Calculated Fermi velocity, density of states near the Fermi level and density for crystals that contain tantalum

Each row of the table is one of 19 crystals that contain tantalum. The columns hold Fermi velocity, density of states near the Fermi level and density, and these were computed in GPAW with LDA.

| crystal | structure | mean Fermi velocity (×10⁵ m/s) | DOS within 0.2 eV of the Fermi level (states/eV per atom) | density (g/cm³) |
|---|---|---|---|---|
| HfTaC2 | P4/mmm | 7.867 | 0.27 | 14.1 |
| HfTaC2 | R-3m | 7.535 | 0.27 | 14.1 |
| TaSi2 | I4/mmm | 7.634 | 0.28 | 9.3 |
| TaB2 | P6/mmm | 9.205 | 0.31 | 12.7 |
| TaC | R-3m | 2.936 | 0.37 | 12.3 |
| TaVC2 | R-3m | 5.061 | 0.39 | 10.9 |
| TaW2Mo | Pmmm | 7.849 | 0.41 | 17.1 |
| TaMoC2 | R-3m | 5.984 | 0.42 | 12.1 |
| TaMo3 | Cmmm | 7.289 | 0.47 | 12.6 |
| TaRh3 | Cu3Au type | 5.456 | 0.52 | 14.5 |
| TiTaRuW | F-43m | 4.882 | 0.52 | 14.3 |
| TiTaSi2 | Pmmm | 5.315 | 0.53 | 8.1 |
| TaMoCN | P4/mmm | 5.686 | 0.59 | 12.4 |
| TaNbMo2 | P2/m | 6.447 | 0.61 | 12.1 |
| Ta2Si | antifluorite | 5.608 | 0.66 | 12.3 |
| TaCrC2 | R-3m | 2.239 | 0.73 | 11.3 |
| TaC | WC type | 3.852 | 0.78 | 14.5 |
| TaAl | CsCl type | 4.424 | 0.95 | 10.8 |
| ZrTa2 | I4/mmm | 3.639 | 1.32 | 13.5 |

For the density, the two ends of the range are TaW2Mo and TiTaSi2. TaW2Mo sits at the top with 17.1 g/cm³, and TiTaSi2 sits at the bottom with 8.1 g/cm³. Knowing the density of a crystal here tells us little about its Fermi velocity. The two are not clearly related. TaC (R-3m) has a density of 12.3 g/cm³ and TaNbMo2 one of 12.1 g/cm³, so the two are nearly equal in this respect. Their Fermi velocity tells a different story: 2.936 ×10⁵ m/s for TaC (R-3m), 6.447 ×10⁵ m/s for TaNbMo2. For the density, a mean of 9.9 g/cm³ holds for the 3 crystals that contain silicon, and a mean of 13.1 g/cm³ for the others.